## Crystals that contain tantalum: density of states near the Fermi level and Fermi velocity

For 9 crystals that contain tantalum, the density of states near the Fermi level and Fermi velocity were calculated with PBEsol using GPAW, and the results are collected in the table below. Each crystal structure was first relaxed with PBE, and the calculations were then performed on the relaxed structures. Unlike the other columns, the mean atomic mass was not calculated. It is fixed by the formula of each crystal.

| crystal | DOS within 0.2 eV of the Fermi level (states/eV per atom) | mean Fermi velocity (×10⁵ m/s) | mean atomic mass (u) |
|---|---|---|---|
| TiTaCuRu (P4mm) | 0.59 | 2.75 | 98.4 |
| Ta2AgAu (Pmmm) | 0.78 | 4.83 | 166.7 |
| TaAl3 (Imm2) | 0.38 | 6.61 | 65.5 |
| TaVC2 (P4/mmm) | 0.51 | 5.15 | 64.0 |
| TaAg3 (Cu3Au type) | 1.87 | 2.05 | 126.1 |
| TiTaCo2 (P4/mmm) | 0.86 | 2.71 | 86.7 |
| TiTaAlRu (P4mm) | 1.14 | 2.43 | 89.2 |
| TiTaSiGe (Cm) | 0.51 | 4.30 | 82.4 |
| TaW3 (P2/m) | 0.35 | 7.52 | 183.1 |

There is a general tendency for the density of states near the Fermi level to fall as the Fermi velocity rises: a higher Fermi velocity mostly goes with a lower density of states near the Fermi level. Ta2AgAu and TiTaCuRu go against this tendency. The Fermi velocity is higher for Ta2AgAu (4.83 ×10⁵ m/s) than for TiTaCuRu (2.75 ×10⁵ m/s), whereas the density of states near the Fermi level of Ta2AgAu, 0.78 states/eV per atom, is higher than that of TiTaCuRu, 0.59 states/eV per atom. TaAg3 has the highest density of states near the Fermi level in the table, at 1.87 states/eV per atom, whereas the lowest density of states near the Fermi level belongs to TaW3, at 0.35 states/eV per atom.